We look at 12 crystals that contain cadmium in this table. The mean nearest-neighbour distance, elastic constant C12 and elastic constant C13 were calculated with MACE-MPA-0, using MACE.

| crystal | structure | mean nearest-neighbour distance (Å) | C12 (GPa) | C13 (GPa) |
|---|---|---|---|---|
| Cd2BiTe6N | P31m | 2.6207 | 12.35 | 2 |
| Cd6TeSe3S2 | P3m1 | 2.6556 | 33.82 | 28 |
| MgZn2CdSe4 | P3m1 | 2.5368 | 38.15 | 29 |
| MgZnCd2Se2S2 | P3m1 | 2.4917 | 41.03 | 31 |
| Cd3Se2S | P-3m1 | 2.8214 | 42.74 | 45 |
| SrCd2P2 | P-3m1 | 2.7600 | 42.84 | 34 |
| LiCdH2 | P4/mmm | 2.1359 | 44.55 | 9 |
| Cd2AgCCl | P4/mmm | 2.4590 | 45.70 | 47 |
| ZnCd2SnO4 | P3m1 | 2.1526 | 89.19 | 75 |
| MgZn4CdO6 | P3m1 | 2.0146 | 93.00 | 87 |
| CdGeCO | P3m1 | 2.0034 | 117.26 | 84 |
| InCd2AsO2 | I4/mmm | 2.3459 | 657.30 | 73 |

The mean nearest-neighbour distance spans a range from 2.0034 Å for CdGeCO to 2.8214 Å for Cd3Se2S. The elastic constant C12 and the mean nearest-neighbour distance mostly move in opposite directions here. Where the elastic constant C12 is higher, the mean nearest-neighbour distance is usually smaller. The tendency does not always hold. For Cd3Se2S the elastic constant C12 is 42.74 GPa, for Cd2BiTe6N it is 12.35 GPa. The mean nearest-neighbour distance of Cd3Se2S is 2.8214 Å, which is larger than the 2.6207 Å of Cd2BiTe6N.